Calculated basal-plane product of resistivity and mean free path, density of states near the Fermi level, basal-plane Drude plasma energy and mean nearest-neighbour distance for crystals of space group I-4m2

Below are basal-plane product of resistivity and mean free path, density of states near the Fermi level, basal-plane Drude plasma energy and mean nearest-neighbour distance of 6 crystals of space group I-4m2. None of the values is measured. They were computed in VASP with PBEsol.

| crystal | basal-plane product of resistivity and mean free path (×10⁻¹⁶ Ω m²) | DOS within 0.2 eV of the Fermi level (states/eV per atom) | basal-plane Drude plasma energy (eV) | mean nearest-neighbour distance (Å) |
|---|---|---|---|---|
| CoNi2Pd | 5.70 | 1.2 | 6.3 | 2.5283 |
| AlCoNiRu | 7.20 | 1.2 | 4.6 | 2.5522 |
| InCuAg2 | 8.42 | 0.3 | 8.8 | 2.8467 |
| SrCuPdGe2 | 12.50 | 0.5 | 5.1 | 2.6508 |
| SrCuAuGe2 | 16.30 | 0.3 | 5.1 | 2.6921 |
| TaCoNiSi2 | 24.56 | 0.6 | 2.1 | 2.3272 |

The density of states near the Fermi level and the mean nearest-neighbour distance tend to move in opposite directions. Crystals with a higher density of states near the Fermi level mostly have a smaller mean nearest-neighbour distance. AlCoNiRu goes against this trend. Its density of states near the Fermi level is higher than that of TaCoNiSi2, 1.2 states/eV per atom against 0.6 states/eV per atom. Yet its mean nearest-neighbour distance is larger, 2.5522 Å against 2.3272 Å. No crystal here exceeds InCuAg2 in mean nearest-neighbour distance, at 2.8467 Å. None falls below TaCoNiSi2, at 2.3272 Å.